**Calculated distance to the site's neighbours and change in volume per atom of point defects in crystals that contain oxygen**

This table gathers calculated values of the distance to the site's neighbours and change in volume per atom for 9 point defects in crystals that contain oxygen. All of them come from PBEsol calculations run in the unnamed plane-wave code.

```
crystal,crystal structure,defect,mean distance to neighbours (Å),change in volume (%)
Hf3SiO8,Immm,"Al-doped, cell of 48 atoms",1.955,1.03
V2O5,C2/c,"Sn-doped, cell of 42 atoms",2.010,2.44
SrRuO3,Cmcm,8.33% N,1.857,0.72
Bi2O3,P31c,"Si-doped, cell of 40 atoms",1.593,0.07
AlSi2O6,C222,"Ge-doped, cell of 36 atoms",1.734,-0.72
YTaO4,P2/c,"Sr-doped, cell of 24 atoms",2.489,3.17
Ta2O5,Cmmm,"Au-doped, cell of 28 atoms",1.976,-0.26
Bi2SiO5,Cmc2_1,"Ga-doped, cell of 32 atoms",1.841,0.87
SrSiO3,C2/c,"Sb-doped, cell of 30 atoms",1.971,2.38
```

For most pairs of crystals in the table, the one whose distance to the site's neighbours is larger also has the larger change in volume per atom. Not every pair fits the tendency. The distance to the site's neighbours of Au-doped Ta2O5 (1.976 Å) is larger than that of Ga-doped Bi2SiO5 (1.841 Å), but the change in volume per atom of Au-doped Ta2O5, -0.26 %, is smaller than the 0.87 % found for Ga-doped Bi2SiO5. Looking at the change in volume per atom column, Sr-doped YTaO4 stands at the top with 3.17 %, whereas Ge-doped AlSi2O6, at -0.72 %, has the smallest change in volume per atom of the table.